For 19 crystals that contain oxygen, the table gives the net spin moments per atom as calculated with r2SCAN in the unnamed plane-wave code. The geometries come from an earlier relaxation with PBE. The column of mean atomic mass follows from the chemical formula and was not calculated.

```
crystal              mean atomic mass (u)  net moment per atom (μB)
FeCuSeO (P3m1)                         54                      1.11
TiTaO4 (I4_1md)                        49                      0.17
TiRuPb2O6 (Fm-3m)                      66                      0.20
TiRuO4 (P2_1/c)                        35                      0.33
Mn3Cr3O8 (R-3m)                        32                      1.64
Li2VO3 (Cc)                            19                      0.17
Nd2FeO4 (I4/mmm)                       58                      1.45
HfTi2PbO6 (R32)                        58                      0.20
Fe2RuBiO6 (R3)                         52                      0.10
AlCuSnO4 (Imma)                        39                      0.02
FeO (rock salt)                        36                      2.00
FeAuSO (Cmme)                          75                      0.00
Li2Mn3CoO8 (R-3m)                      26                      0.57
CdNi3Ge4O8 (Pm)                        44                      0.38
BaHfTi2O6 (R32)                        51                      0.19
TiRuPb2O6 (Pmm2)                       66                      0.20
CdCu3O4 (P3m1)                         46                      0.37
CoO (R-3m)                             37                      0.00
AlGaCo2Ag2O6 (Pmm2)                    44                      0.50
```

The mean net spin moment per atom is 0.93 μB for the 5 crystals that contain iron and 0.35 μB for the others. The table shows no clear relation between net spin moment per atom and mean atomic mass.